## Net spin moment per atom and band gap of crystals that contain copper

The table lists the net spin moment per atom and band gap of 8 crystals that contain copper, which we calculate with PBEsol+U in VASP. Before these calculations, the crystal structures are relaxed with PBEsol.

```
crystal     structure  net moment per atom (μB)  band gap (eV)
Na2Cu2TeO6       C2/m                      0.00            2.4
Li2Cu2TeO6       C2/m                      0.00            2.5
Cu2Ag2TeO6       C2/m                      0.00            0.9
CdCu2SnO4       P-3m1                      0.08            0.0
Mg2CuHg3O6       C2/m                      0.08            1.2
CuIrF8           Imm2                      0.24            0.0
CoCuF8             C2                      0.40            0.4
ErYCu2        Heusler                      0.76            0.0
```

In most cases, the crystal with the larger band gap has the smaller net spin moment per atom. The tendency does not hold for CoCuF8 and CdCu2SnO4. With a band gap of 0.4 eV, CoCuF8 exceeds CdCu2SnO4 (0.0 eV) in this respect, but its net spin moment per atom of 0.40 μB is larger than that of CdCu2SnO4, which is 0.08 μB. The 3 crystals that contain tellurium have a mean band gap of 1.9 eV, and the others one of 0.3 eV.